**Maximum shift of a host atom and outward shift of the neighbours of nickel vacancies in crystals that contain nickel**

Listed below are 12 nickel vacancies in crystals that contain nickel, each with its maximum shift of a host atom and outward shift of the neighbours, all calculated with PBEsol as implemented in VASP.

| crystal | crystal structure | defect | max. shift of a host atom (Å) | mean outward shift of neighbours (Å) |
|---|---|---|---|---|
| K2NiF4 | I4/mmm | Ni vacancy, cell of 27 atoms | 0.4 | 0.252 |
| Na2NiO2 | P-3m1 | Ni vacancy, cell of 34 atoms | 0.4 | 0.241 |
| Ni20Sn3B6 | Fm-3m | Ni vacancy (14-fold site), cell of 28 atoms | 0.1 | 0.040 |
| Li2InNi | F-43m | Ni vacancy, cell of 31 atoms | 0.1 | 0.005 |
| NiCu7 | Fm-3m | Ni vacancy, cell of 31 atoms | 0.0 | −0.017 |
| In3Ni2 | P-3m1 | Ni vacancy, cell of 29 atoms | 0.1 | −0.017 |
| LuNiSb | half-Heusler | Ni vacancy, cell of 23 atoms | 0.1 | −0.037 |
| NiPdSi4 | R-3m | Ni vacancy, cell of 23 atoms | 0.3 | −0.056 |
| CoNiSi4 | R-3m | Ni vacancy, cell of 23 atoms | 0.1 | −0.063 |
| CoNi3Si8 | Cmmm | Ni vacancy (site 2 of 2), cell of 23 atoms | 0.2 | −0.072 |
| NiSi | P2_13 | Ni vacancy, cell of 31 atoms | 0.1 | −0.077 |
| V2CoNiSi2 | R3m | Ni vacancy, cell of 23 atoms | 0.3 | −0.144 |

The table offers no clear connection between the maximum shift of a host atom of a crystal and its outward shift of the neighbours.